We consider 17 point defects in crystals that contain ruthenium. Their distance to the site's neighbours and change in volume per atom were computed in VASP 6.6.1 at the PBEsol level and are listed below.

```
crystal,crystal structure,defect,mean distance to neighbours (Å),change in volume (%)
Nb2Co3Ru3,P-4m2,16.7% Au,2.6801,1.4
Ti2Al3Ru,I-4m2,8.33% Ge,2.8609,-0.2
PtRu3,P-6m2,"4.17% Ag, −1% biaxial strain in the (0001) plane",2.6856,0.4
VFeRu2,Heusler,"Ta-doped, cell of 32 atoms",2.6151,1.4
Ru3PbO8,C2/m,"Bi-doped, cell of 24 atoms",2.1700,5.5
RuWO5,Amm2,5% N,1.8291,0.2
Al7Cu2Ru5,P4/mmm,7.14% Ge,2.7372,0.2
Al3CoNiRu,P3m1,"Si-doped, cell of 36 atoms",2.6513,-0.4
RuReB4,P-6m2,"Mn-doped, cell of 24 atoms",2.1566,-1.6
Ru4SiGe3,R3,"Bi-doped, cell of 32 atoms",2.6240,3.0
TiTaAl2Ru2,Pmm2,12.5% Co,2.5935,-0.9
TiRuGe,P4/nmm,"Zn-doped, cell of 24 atoms",2.6931,0.5
Co3Ru,P6_3/mmc,"Ir-doped, cell of 24 atoms",2.5080,0.5
TiAlNiRu,P4mm,12.5% Sc,2.7892,0.9
Al4CuRu,I422,"Co-doped, cell of 24 atoms",2.4821,-1.9
PdRuSi4,R-3m,25% As,2.7318,4.1
CeRuPO,P4/nmm,12.5% N,2.2764,0.1
```

No clear connection between the distance to the site's neighbours and the change in volume per atom can be seen here. Among these crystals, the distance to the site's neighbours of Ti2Al3Ru with 8.33% Ge is largest, namely 2.8609 Å. That of RuWO5 with 5% N is smallest, namely 1.8291 Å.